## Results for films with (100) faces that contain oxygen: ionisation energy, mean nearest-neighbour distance and minimum direct gap

Using VASP at the PBEsol level, we calculated the ionisation energy, mean nearest-neighbour distance and minimum direct gap of 15 films with (100) faces that contain oxygen. The values are listed below.

\begin{tabular}{lrrrrr}
\hline
crystal & crystal structure & film & ionisation energy (eV) & mean nearest-neighbour distance (Å) & minimum direct gap (eV) \\
\hline
SnSiO4(100) & I-4 & 7.9 Å & 8.424 & 1.68 & 3.085 \\
SiO2(100) & – & 10 Å, O at the surface & 8.599 & 1.75 & 4.566 \\
TiSiO4(100) & Cmmm & 12.5 Å & 7.590 & 1.78 & 1.208 \\
Al2O3(100) & C2/m & 5.7 Å & 7.026 & 1.79 & 4.317 \\
Li2GeO3(100) & Cmc2\_1 & 14.4 Å & 6.246 & 1.80 & 3.742 \\
AlCuO2(100) & Pna2\_1 & 5.2 Å & 4.676 & 1.81 & 0.913 \\
MgAs2O6(100) & P4\_2/mnm & 8.9 Å & 8.205 & 1.82 & 1.733 \\
BaSrO4(100) & Pmn2\_1 & 10.1 Å & 3.393 & 1.85 & 2.546 \\
AlIn2Cu3O6(100) & C2/m & 14.1 Å & 5.706 & 1.87 & 0.157 \\
MgZn2O3(100) & C2 & 9.7 Å & 5.589 & 1.93 & 1.687 \\
Sr2LiReO6(100) & I4/m & 8.3 Å & 5.450 & 1.95 & 0.541 \\
Mg3ZnSnO5(100) & – & 9 Å, Sn at the surface & 5.205 & 2.02 & 1.052 \\
MgZnO2(100) & Pmmn & 7.5 Å & 4.758 & 2.05 & 0.596 \\
LaCuSO(100) & P4/nmm & 3.9 Å & 4.275 & 2.26 & 1.304 \\
La2Zn2SbPO2(100) & – & 8 Å, P at the surface & 2.813 & 2.36 & 0.605 \\
\hline
\end{tabular}

As the ionisation energy becomes higher, the mean nearest-neighbour distance mostly becomes smaller, with some exceptions. Compare MgZn2O3(100) with AlCuO2(100): MgZn2O3(100) has the higher ionisation energy (5.589 eV against 4.676 eV) but the larger mean nearest-neighbour distance (1.93 Å against 1.81 Å). The largest mean nearest-neighbour distance here is that of La2Zn2SbPO2(100), 2.36 Å, and the smallest is found for SnSiO4(100), 1.68 Å.